# Comparing point defects in crystals that contain germanium by maximum gap near the Fermi level and maximum atomic spin moment

Here we collect 9 point defects in crystals that contain germanium and their maximum gap near the Fermi level and maximum atomic spin moment. Every value was calculated with RPBE, using VASP. These calculations start from structures that had already been relaxed with PBE.

```
crystal,crystal structure,defect,max. gap near the Fermi level (eV),max. spin moment of an atom (μB)
SiGe2PbO8,C2,6.25% N,1.945,0.64
SiGe3O8,P2,"F interstitial, cell of 25 atoms",0.913,0.51
Zr2SiGeO8,I-4,"Zr vacancy (site 1 of 2), cell of 23 atoms",3.388,0.50
Ge2SiN4,Cc,"N interstitial, cell of 29 atoms",0.538,0.32
Si2GeO6,C2,"In-doped, cell of 36 atoms",4.005,0.17
GeSb2Te2Se2,–,"Ge-on-Sb antisite (next to 6 Te), sheet, cell of 28 atoms",0.675,0.12
GeSe2,I-42d,"Cl-doped, cell of 24 atoms",0.917,0.12
SiGeS4,I-4,"B-doped, cell of 30 atoms",2.241,0.11
Si5GeN8,I-4,"Al-doped, cell of 28 atoms",3.095,0.06
```

In-doped Si2GeO6 comes out with the largest maximum gap near the Fermi level, at 4.005 eV, while the N interstitial in Ge2SiN4 has the smallest maximum gap near the Fermi level, at 0.538 eV. For these crystals, knowing the maximum atomic spin moment tells you little about the maximum gap near the Fermi level.